The table lists the maximum atomic spin moment, change in volume per atom and distance to the site's neighbours of 12 point defects in crystals that contain zinc, calculated with PBEsol in the unnamed code.

```
crystal	crystal structure	defect	max. spin moment of an atom (μB)	change in volume (%)	mean distance to neighbours (Å)
ZnWO4	P2/c	6.25% N	0.5	0.6	2.030
TiZnO3	R-3	Sb-doped, cell of 40 atoms	0.1	2.0	2.080
ZnAg2SiO4	Pc	Cu-doped, cell of 32 atoms	0.5	-0.5	2.008
MgZnO2	P3m1	5.56% N	0.5	0.2	1.984
Mg4ZnO5	Immm	N-doped, cell of 50 atoms	0.4	0.3	2.112
ZnSiO3	Imm2	16.7% N	0.5	1.7	1.814
ZnTe	wurtzite	12.5% Fe	3.2	-0.6	2.584
Cu2ZnSnS4	I-4	Cr-doped, cell of 32 atoms	3.1	0.2	2.319
MgZn7O8	Amm2	Ag-doped, cell of 32 atoms	0.3	1.7	2.192
ZnSi2SnO7	C2	Sb-doped, cell of 33 atoms	0.1	3.7	1.996
ZnS	wurtzite	5.56% Cr	3.3	0.2	2.345
Mg7ZnS8	Cmmm	Ag-doped, cell of 48 atoms	0.2	0.2	2.617
```

In most cases the change in volume per atom is smaller where the maximum atomic spin moment is larger. Compared with Ag-doped Mg7ZnS8, ZnSiO3 with 16.7% N has a larger maximum atomic spin moment (0.5 μB against 0.2 μB), while its change in volume per atom is larger (1.7 % against 0.2 %). Another exception concerns Cr-doped Cu2ZnSnS4 and Cu-doped ZnAg2SiO4. Although Cr-doped Cu2ZnSnS4 has the larger maximum atomic spin moment of the two (3.1 μB against 0.5 μB), the change in volume per atom of Cr-doped Cu2ZnSnS4 is larger (0.2 % against -0.5 %).